**Table: ionisation energy, minimum direct gap and electron affinity of films with (11-20) faces**

Calculated ionisation energy, minimum direct gap and electron affinity for 10 films with (11-20) faces are tabulated here. Method: HSE06@PBE, program: GPAW. These calculations use structures previously relaxed with r2SCAN.

```
crystal,crystal structure,film,ionisation energy (eV),minimum direct gap (eV),electron affinity (eV)
Li2S(11-20),P6_3/mmc,7.8 Å,5.8,4.3,1.5
InAlSb2(11-20),R3m,6.7 Å,5.1,0.9,4.4
GeSnTeSe(11-20),R3m,6.3 Å,5.0,1.3,4.0
Al2O3(11-20),R3m,4.5 Å,7.7,4.9,3.0
GaBN2(11-20),P3m1,8.6 Å,6.0,3.3,2.7
ZnCdTe2(11-20),P3m1,6.6 Å,5.9,2.7,3.3
SiGe3(11-20),R3m,"6.0 Å, H-capped",5.0,2.1,2.9
SiC(11-20),wurtzite,"4.6 Å, H-capped",6.1,4.7,1.4
AlAs(11-20),wurtzite,10.0 Å,5.8,2.5,3.6
Mg4Se3S(11-20),P-6m2,6.7 Å,6.1,3.2,2.9
```

In most cases a larger minimum direct gap comes with a higher ionisation energy. Li2S(11-20) and Mg4Se3S(11-20) run against this: Li2S(11-20) has the larger minimum direct gap (4.3 eV against 3.2 eV), yet its ionisation energy is lower, 5.8 eV against 6.1 eV. The minimum direct gap spans 0.9 eV (InAlSb2(11-20)) to 4.9 eV (Al2O3(11-20)).